This table gives the layer spacing and mean nearest-neighbour distance of 9 sheets that contain tungsten. Every value was computed with PBE+D3(BJ) using GPAW 26.7.0.

```
crystal	form	layer spacing (Å)	mean nearest-neighbour distance (Å)
WO2	2 layers	5.0377	2.05
W3MoSe2S6	2 layers	6.1810	2.43
W3Se2S4	2 layers	6.1852	2.44
WSeS	3 layers	6.2036	2.45
W2Se3S	2 layers	6.3918	2.47
WSe2	turned 180°, Se over a hollow	6.4974	2.54
WMoTeSe3	2 layers	6.6752	2.56
WTeSe	turned 180°, Se over Te	7.2655	2.60
NbWTe4	2 layers	6.7192	2.76
```

Crystals with a larger layer spacing mostly have a larger mean nearest-neighbour distance as well, though not without exceptions. WTeSe and NbWTe4 run against this tendency: WTeSe has the larger layer spacing of the two (7.2655 Å against 6.7192 Å), yet its mean nearest-neighbour distance is smaller (2.60 Å against 2.76 Å). Among all entries, NbWTe4 shows the largest mean nearest-neighbour distance (2.76 Å) and WO2 the smallest (2.05 Å).